Table of density of states near the Fermi level, maximum shift of a host atom and defect formation energy: point defects in crystals that contain lutetium

For this table we calculated the density of states near the Fermi level, maximum shift of a host atom and defect formation energy of 7 point defects in crystals that contain lutetium, using PBEsol as implemented in the unnamed plane-wave code.

| crystal | crystal structure | defect | DOS within 0.4 eV of the Fermi level (states/eV per atom) | max. shift of a host atom (Å) | defect formation energy (eV) |
|---|---|---|---|---|---|
| LuTe2 | P4/nmm | Lu interstitial, cell of 25 atoms | 0.35 | 0.735 | 5.3 |
| Ba2LuCu3O6 | P4/mmm | O vacancy (5-fold site), cell of 47 atoms | 0.23 | 0.081 | 4.2 |
| Lu2AlGaB8 | Amm2 | Ga-on-B antisite (site 2 of 5), cell of 24 atoms | 0.14 | 0.260 | 3.9 |
| LuYB4C4 | P4/m | C vacancy, cell of 39 atoms | 0.17 | 0.494 | 3.3 |
| ThLuAl6 | P-6m2 | He interstitial, cell of 25 atoms | 0.40 | 0.340 | 3.0 |
| LuInPd | P-62m | Pd vacancy (next to 6 In and 3 Lu), cell of 26 atoms | 0.56 | 0.312 | 1.4 |
| LuRu3C | Cmmm | Lu-on-Ru antisite (site 1 of 2), +2.4% biaxial strain in the (110) plane, cell of 30 atoms | 0.74 | 0.164 | 0.2 |

If you sort by density of states near the Fermi level, the Lu-on-Ru antisite in LuRu3C comes out on top with 0.74 states/eV per atom, while the Ga-on-B antisite in Lu2AlGaB8 sits at the bottom with 0.14 states/eV per atom. Crystals with a higher density of states near the Fermi level tend to have a lower defect formation energy, though not in every case. An example that goes the other way: the density of states near the Fermi level of the Lu interstitial in LuTe2 (0.35 states/eV per atom) is higher than that of the Ga-on-B antisite in Lu2AlGaB8 (0.14 states/eV per atom), and still the Lu interstitial in LuTe2 has a higher defect formation energy, 5.3 eV compared with 3.9 eV.